### Crystals that contain germanium: calculated mean nearest-neighbour distance and formation energy

The table lists the mean nearest-neighbour distance and formation energy of 16 crystals that contain germanium, calculated with PET-OMAD-S in UPET 0.3.1. The mean atomic mass given for each crystal follows from its formula alone.

| crystal | structure | mean nearest-neighbour distance (Å) | mean atomic mass (u) | formation energy (eV/atom) |
|---|---|---|---|---|
| Si3GeC4 | Cm | 1.7660 | 25.62 | 0.593 |
| Si6GeC | Pm | 2.1572 | 31.64 | 0.150 |
| Li4Cd2GeSnS8 | Pm | 2.3545 | 43.77 | -0.869 |
| Si5Ge3 | Amm2 | 2.3729 | 44.79 | 0.010 |
| Zn2Cu4SiGeS8 | C2 | 2.2303 | 46.38 | -0.547 |
| Ti2WSi3Ge3 | C2 | 2.5746 | 64.64 | -0.453 |
| Cu2Ge | P4/nmm | 2.4479 | 66.57 | 0.008 |
| ZnGeAs2 | R3m | 2.4183 | 71.96 | -0.075 |
| Pd2SiGe | Pmn2_1 | 2.4649 | 78.39 | -0.569 |
| RuGe | P2_13 | 2.4409 | 86.85 | -0.329 |
| GeSnSe2 | Cmc2_1 | 2.6777 | 87.32 | -0.327 |
| SiGe2Sb4 | P2_1/m | 2.6633 | 94.34 | 0.306 |
| GeSn | Amm2 | 2.7506 | 95.67 | 0.114 |
| Ge11Pb3 | R3m | 2.5286 | 101.47 | 0.171 |
| W4SiGe7 | Imm2 | 2.6517 | 105.99 | -0.076 |
| GePb3Se4 | Pm-3m | 2.9970 | 126.26 | -0.410 |

Of the crystals listed, GePb3Se4 has the largest mean nearest-neighbour distance (2.9970 Å) and Si3GeC4 the smallest (1.7660 Å). There is a broad tendency for the mean atomic mass and the mean nearest-neighbour distance to rise together, with some exceptions. The tendency does not hold for RuGe and Ti2WSi3Ge3. Although RuGe has a higher mean atomic mass (86.85 u, against 64.64 u for Ti2WSi3Ge3), its mean nearest-neighbour distance of 2.4409 Å is smaller than the 2.5746 Å of Ti2WSi3Ge3.